For each of 6 crystals that contain sulfur, the table records the minimum direct gap and effective hole mass as calculated with TASK in VASP 6.6.1. The calculations start from structures relaxed beforehand with HSE06+D3.

```
crystal  structure  minimum direct gap (eV)  hole mass (mₑ)
La2Te2S       R-3m                     2.20           1.297
HfS3        P2_1/m                     1.97           0.952
MoS2           R3m                     2.02           0.737
H4CSN2      Pmc2_1                     4.53           1.879
HfS2     CdI2 type                     2.88           0.925
CSO            R3m                     6.14           5.140
```

A larger minimum direct gap generally goes with a larger effective hole mass in this table, with some exceptions. One exception is MoS2: its minimum direct gap of 2.02 eV is larger than the 1.97 eV of HfS3, but its effective hole mass, 0.737 mₑ, is smaller than that of HfS3, 0.952 mₑ. Of the crystals listed, CSO has the largest minimum direct gap, at 6.14 eV, and HfS3 the smallest, at 1.97 eV.